**Table of density and product of resistivity and mean free path for crystals that contain tungsten**

The table below lists density and product of resistivity and mean free path for 6 crystals that contain tungsten. All values were calculated with PBE in VASP 6.6.1.

| crystal | density (g/cm³) | resistivity × mean free path (×10⁻¹⁶ Ω m²) |
|---|---|---|
| NiIrW2 (Pmmm) | 17.85 | 9.47 |
| TaWC (P3m1) | 15.71 | 11.13 |
| TaNbWC3 (I4mm) | 12.43 | 7.24 |
| TiWC (P3m1) | 10.67 | 46.55 |
| TaWMoP3 (R3) | 10.20 | 11.33 |
| K3W (Fm-3m) | 3.11 | 19.38 |

The highest density belongs to NiIrW2, with 17.85 g/cm³. The lowest belongs to K3W, with 3.11 g/cm³. Crystals with a larger product of resistivity and mean free path mostly have a lower density. It is a tendency, not a strict rule. Against this, NiIrW2 has a larger product of resistivity and mean free path than TaNbWC3 (9.47 ×10⁻¹⁶ Ω m² against 7.24 ×10⁻¹⁶ Ω m²). Its density, 17.85 g/cm³, is higher than that of TaNbWC3, 12.43 g/cm³.